Computed values of density and mean nearest-neighbour distance for crystals of space group Imma

For 18 crystals of space group Imma, the density and mean nearest-neighbour distance were calculated with PBE, using CP2K 2026.2, and the results are collected in the following table. The column of mean atomic masses was derived from the formulas, not from the calculations.

| crystal | density (g/cm³) | mean nearest-neighbour distance (Å) | mean atomic mass (u) |
|---|---|---|---|
| TaW | 17.861 | 2.7655 | 182 |
| WMo | 14.532 | 2.7452 | 140 |
| W2Si3Ge | 10.269 | 2.6150 | 87 |
| YMgIr | 8.348 | 2.7847 | 102 |
| NbVMn | 7.735 | 2.5859 | 66 |
| TiMoN | 7.161 | 2.0519 | 53 |
| ZrVMn | 7.120 | 2.6491 | 66 |
| TiVMo | 6.705 | 2.6906 | 65 |
| HfTiSe4 | 6.175 | 2.6061 | 90 |
| BaZrGe2O7 | 5.939 | 2.0214 | 44 |
| SrZrO3 | 5.244 | 2.2009 | 45 |
| YAlO3 | 5.242 | 1.9733 | 33 |
| TiSnSe4 | 5.099 | 2.6213 | 80 |
| RbTeSeO6 | 4.693 | 2.0855 | 43 |
| SiGe4 | 4.560 | 2.4620 | 64 |
| TaNbS5 | 4.163 | 2.3419 | 62 |
| Si5Sn2 | 3.768 | 2.4495 | 54 |
| TiSnS4 | 3.615 | 2.4817 | 49 |

A tendency can be seen in the table: where the mean nearest-neighbour distance is larger, the mean atomic mass is usually higher too. If TiVMo is compared with HfTiSe4, the tendency is seen to be reversed. The mean nearest-neighbour distance of TiVMo (2.6906 Å) is larger than that of HfTiSe4 (2.6061 Å), whereas its mean atomic mass (65 u) is lower than that of HfTiSe4 (90 u). Although the mean nearest-neighbour distance is almost equal for TaW (2.7655 Å) and YMgIr (2.7847 Å), a clear difference in mean atomic mass is found, 182 u compared with 102 u.